### Single layers compared by effective hole mass, minimum direct gap and effective electron mass

The following table gathers the effective hole mass, minimum direct gap and effective electron mass of 8 single layers. All values come from calculations with r2SCAN, carried out in GPAW.

| crystal | hole mass (mₑ) | minimum direct gap (eV) | electron mass (mₑ) |
|---|---|---|---|
| PH6CF | 3.013 | 5.3 | 0.812 |
| MgBr2 | 1.379 | 5.3 | 0.405 |
| AlN | 1.468 | 4.2 | 0.533 |
| PbBr2 | 2.164 | 3.6 | 0.348 |
| Ga3P2N | 0.675 | 1.5 | 0.144 |
| ScBi2SbTe6 | 0.892 | 1.4 | 0.251 |
| ScGeBiTe4 | 0.424 | 1.1 | 0.509 |
| Ga3As2N | 0.604 | 0.7 | 0.103 |

The table suggests that the minimum direct gap generally follows the effective hole mass: crystals whose effective hole mass is larger mostly have a minimum direct gap that is larger too. PbBr2 is one case that doesn't fit. Its effective hole mass of 2.164 mₑ is larger than the 1.379 mₑ of MgBr2. Its minimum direct gap of 3.6 eV is smaller than the 5.3 eV of MgBr2.